For 10 crystals of four elements, the mean nearest-neighbour distance, maximum zone-centre phonon frequency without LO shift and density of states near the Fermi level come from calculations with PBEsol in the unnamed code. The table collects them.

```
crystal      structure  mean nearest-neighbour distance (Å)  max. phonon at Γ, no LO shift (cm⁻¹)  DOS within 0.2 eV of the Fermi level (states/eV per atom)
TiTaRhRu          P4mm                                 2.64                                283.24                                                       0.80
TiIrWMo          F-43m                                 2.69                                248.09                                                       0.74
TiTa2NbGe4       I-4m2                                 2.58                                278.07                                                       0.66
ZrTi2VSi4         Pmm2                                 2.56                                418.65                                                       0.56
ScZrGa2Ge2        Amm2                                 2.78                                280.81                                                       0.38
TiNbWSi6            P2                                 2.53                                422.06                                                       0.35
Ti2Ta2VC5         R-3m                                 2.15                                707.70                                                       0.34
Sr2NbRuO6         I4/m                                 2.11                                799.49                                                       0.33
Ti2NbSi4Ge2       C222                                 2.56                                398.82                                                       0.31
La2TiFeO6        Fm-3m                                 2.10                                766.29                                                       0.26
```

As a tendency, the maximum zone-centre phonon frequency without LO shift is lower in crystals whose mean nearest-neighbour distance is larger. An exception to the trend: TiTaRhRu has a larger mean nearest-neighbour distance than TiTa2NbGe4 (2.64 Å against 2.58 Å), but a higher maximum zone-centre phonon frequency without LO shift (283.24 cm⁻¹ against 278.07 cm⁻¹). At the top of the range in mean nearest-neighbour distance is ScZrGa2Ge2, with 2.78 Å. At the bottom is La2TiFeO6, with 2.10 Å.